The following table contains calculated values of the band gaps for 7 crystals that contain sulfur. The calculations were performed in Elk 10.4.9 with PBE. Structural relaxation was carried out in advance with LDA, not with the method used for the values reported here. The values of mean atomic mass were taken from the formulas and are not outputs of the calculations.

| crystal | structure | mean atomic mass (u) | band gap (eV) |
|---|---|---|---|
| GeS2 | I-42d | 46 | 2.24 |
| Zn4SeS3 | P3m1 | 55 | 1.83 |
| SnS2 | I-42d | 61 | 1.63 |
| ZnCdSeS | P3m1 | 72 | 0.80 |
| Cd4Se3S | Pmm2 | 90 | 0.74 |
| Cd4TeSe2S | Pm | 96 | 0.53 |
| Hg2SeS | P-4m2 | 128 | 0.00 |

Of the crystals in the table, GeS2 has the largest band gap, at 2.24 eV, and Hg2SeS has the smallest, at 0.00 eV. In this table, sorting by mean atomic mass produces precisely the opposite order to sorting by band gap. Averaged over the 3 crystals that contain cadmium, the band gap is 0.69 eV. For the others, the average is 1.43 eV. It should be noted that PBE generally gives band gaps below the measured ones.